For 11 crystals of four elements, the formation energy, mean nearest-neighbour distance and density were calculated with PBE. The calculations were performed with VASP 6.6.1, and the results are collected in the table. The column for the mean atomic mass contains no calculated results, since this quantity is determined by the formula.

| crystal | formation energy (eV/atom) | mean nearest-neighbour distance (Å) | density (g/cm³) | mean atomic mass (u) |
|---|---|---|---|---|
| Mn2Co4HgGe (R-3m) | 0.043 | 2.4400 | 10.194 | 77.4 |
| TiNbV2O8 (Pmmm) | −2.582 | 1.9731 | 4.772 | 30.9 |
| Zn2Cd3SnO6 (P3m1) | −1.084 | 2.1275 | 5.959 | 56.9 |
| InBSbP (Pmm2) | 0.181 | 2.2233 | 5.249 | 69.6 |
| HfWH2O6 (R-3) | −1.923 | 1.5750 | 8.278 | 46.0 |
| CaCu2PbSe4 (P4/mmm) | −0.549 | 2.6388 | 5.960 | 86.3 |
| Lu3InPt3Sn2 (Amm2) | −1.004 | 2.8580 | 12.695 | 162.5 |
| AlB3As2P2 (R3m) | −0.086 | 2.0564 | 3.813 | 33.9 |
| Li2SnTeO6 (R3) | −1.568 | 1.9721 | 5.497 | 35.6 |
| Sr2Hg2TeC (P-6) | −0.050 | 2.9072 | 7.225 | 119.3 |
| Al4Sb2AsP (Fmm2) | −0.327 | 2.4951 | 3.667 | 57.2 |

- Where the mean atomic mass is higher, the mean nearest-neighbour distance is mostly larger too.
- An exception to this trend is HfWH2O6: its mean atomic mass is higher than that of TiNbV2O8 (46.0 u vs 30.9 u), yet its mean nearest-neighbour distance is smaller (1.5750 Å vs 1.9731 Å).
- The largest mean nearest-neighbour distance in the table is found for Sr2Hg2TeC, at 2.9072 Å, and the smallest for HfWH2O6, at 1.5750 Å.

PBE usually gives volumes slightly larger than measured, and hence densities that are slightly too low.